Using VASP at the PBE level, we computed the band gap and mean nearest-neighbour distance of 16 films that contain oxygen. The table collects these results.

```
crystal,crystal structure,film,band gap (eV),mean nearest-neighbour distance (Å)
Al2O3(10-11),R-3c,6.0 Å,4.832,1.819
TiGe2O6(001),C2,17.6 Å,3.902,1.766
ZrO2(100),Pca2_1,10.6 Å,3.755,2.025
ScGaO3(100),C2/m,19.0 Å,3.365,1.906
SnSiO4(100),P2_1,4.6 Å,2.727,1.698
Sr2ZrSnO6(100),I4/m,8.7 Å,2.520,2.132
Ba2CaMoO6(110),Fm-3m,6.0 Å,2.508,2.108
TiSnO4(110),I4_1md,7.1 Å,2.282,1.923
HfSnO4(010),Cmmm,13.8 Å,1.682,2.034
SnO2(110),I-42d,8.3 Å,1.552,1.966
MnZnTeO(11-20),P3m1,5.9 Å,0.702,2.117
Sr2AgO4(001),I4/mmm,6.2 Å,0.000,2.235
AgO(001),P2_1/c,10.7 Å,0.000,2.057
MnO(001),rock salt,8.9 Å,0.000,2.223
Sr2PdO3(100),Immm,5.4 Å,0.000,2.133
TaVO4(010),Cmmm,13.5 Å,0.000,1.969
```

In most cases, the crystal with the larger mean nearest-neighbour distance has the smaller band gap. The tendency does not hold for Sr2ZrSnO6(100) and TaVO4(010). The mean nearest-neighbour distance of Sr2ZrSnO6(100) is larger, 2.132 Å against 1.969 Å, but its band gap, 2.520 eV, is larger than that of TaVO4(010), 0.000 eV. ZrO2(100) and TiSnO4(110) likewise do not follow the pattern, because ZrO2(100) combines the larger mean nearest-neighbour distance (2.025 Å versus 1.923 Å) with a band gap that is larger (3.755 eV versus 2.282 eV). With a mean nearest-neighbour distance of 2.025 Å and 2.034 Å, ZrO2(100) and HfSnO4(010) are almost alike in this respect. Their band gap is not: 3.755 eV against 1.682 eV. Of the crystals in the table, Sr2AgO4(001) has the largest mean nearest-neighbour distance, 2.235 Å, and SnSiO4(100) has the smallest, 1.698 Å.